# Calculated net spin moments per atom of crystals that contain silver

WC calculations in SIESTA give the net spin moments per atom shown below for 7 crystals that contain silver. These calculations use structures relaxed with PBEsol. Unlike the other columns, the mean atomic mass follows from the formula alone.

```
crystal	structure	mean atomic mass (u)	net moment per atom (μB)
NbCoAg	Imma	87	0.30
CoAg	R-3m	83	0.84
Co4Ag3Pd	R-3m	83	0.91
Co2AgPd	P2/m	83	0.95
Co4AgPd3	R-3m	83	0.99
Co2Ag	P4/mmm	75	1.23
Co3Ag	Imm2	71	1.24
```

Crystals whose mean atomic mass is higher tend to have a smaller net spin moment per atom. Co3Ag shows the largest net spin moment per atom here (1.24 μB), while NbCoAg shows the smallest (0.30 μB).